### Computed bulk modulus, longitudinal speed of sound and Young's modulus of crystals of space group P-43m

This table holds the bulk modulus, longitudinal speed of sound and Young's modulus that I calculated for 15 crystals of space group P-43m. The calculations were done with PBEsol in VASP.

| crystal | bulk modulus (GPa) | longitudinal speed of sound (km/s) | Young's modulus (GPa) |
|---|---|---|---|
| GeC7 | 335.6 | 12.9 | 730.14 |
| Si5C3 | 165.2 | 10.4 | 273.87 |
| Ti4Pt4SiGe3 | 171.4 | 5.1 | 177.63 |
| Si7C | 110.0 | 9.0 | 173.24 |
| Lu3YNi4Sb4 | 105.1 | 4.6 | 164.09 |
| In4PN3 | 109.6 | 5.1 | 111.05 |
| In4AsN3 | 103.7 | 4.8 | 97.99 |
| Li4Zn4Sb3P | 51.1 | 4.4 | 82.33 |
| TaCu3S4 | 45.5 | 4.0 | 68.64 |
| Mg4AgAu3Sb4 | 76.0 | 3.7 | 66.61 |
| In4SbN3 | 93.5 | 4.3 | 66.32 |
| ZnCd3Se4 | 55.5 | 3.8 | 48.89 |
| NbAg3S4 | 29.8 | 3.4 | 37.70 |
| K7NaSe4 | 18.0 | 3.5 | 20.92 |
| Hg3PbSe4 | 45.6 | 2.7 | 17.21 |

I find the highest longitudinal speed of sound for GeC7 (12.9 km/s) and the lowest for Hg3PbSe4 (2.7 km/s). The Young's modulus and the longitudinal speed of sound tend to rise together: a higher Young's modulus usually comes with a higher longitudinal speed of sound.

Ti4Pt4SiGe3 and Si7C are an exception. Ti4Pt4SiGe3 has the higher Young's modulus (177.63 GPa against 173.24 GPa). Yet its longitudinal speed of sound is lower, at 5.1 km/s against 9.0 km/s. For the series In4PN3 5.1 km/s, In4AsN3 4.8 km/s, In4SbN3 4.3 km/s, in which one element moves down its group, I find that the longitudinal speed of sound decreases steadily. I separated the 3 crystals that contain carbon from the rest. Their mean longitudinal speed of sound is 10.8 km/s, that of the rest 4.1 km/s.